Films with (010) faces and their ionisation energy and band gap

The ionisation energy and band gap given here for 15 films with (010) faces are calculated values, obtained with HSE06@PBE in GPAW. Relaxation of the crystal structures had been carried out with r2SCAN before these calculations.

```
crystal             crystal structure    film  ionisation energy (eV)  band gap (eV)
GaAlSb2(010)                   Pmc2_1  22.5 Å                    4.86            1.1
MgZnO2(010)                        Cm   6.5 Å                    7.10            3.9
SrSnS2(010)                    P2_1/c  17.5 Å                    4.21            2.1
AlGaS3(010)                        Cc   9.6 Å                    7.10            3.1
GaAlN2(010)                        Cm   7.9 Å                    6.57            3.5
SnSiO4(010)                      Cmmm  16.1 Å                    8.45            3.4
SiGeO4(010)                      Cmmm   6.1 Å                    9.31            4.5
Ga2InAsP2(010)                     Cm   4.0 Å                    5.84            2.5
ZnCdSe2(010)                   Pmc2_1  21.6 Å                    6.15            1.9
Ga2InAs3(010)                  Cmc2_1  10.6 Å                    5.22            1.4
InI(010)                         Cmcm   6.2 Å                    5.19            2.7
Si2N2O(010)                    Cmc2_1   5.5 Å                    7.24            4.1
Al4AsP3(010)                       Cm   3.9 Å                    6.45            3.0
Li3AlGa2Se3S3(010)                 Cm  11.0 Å                    6.34            3.0
ZrO2(010)                      P2_1/c   7.8 Å                    4.89            3.6
```

As a rule, crystals whose ionisation energy is higher also have a larger band gap. An exception is formed by Al4AsP3(010) and ZrO2(010): Al4AsP3(010) has the higher ionisation energy (6.45 eV against 4.89 eV), yet its band gap is smaller (3.0 eV against 3.6 eV).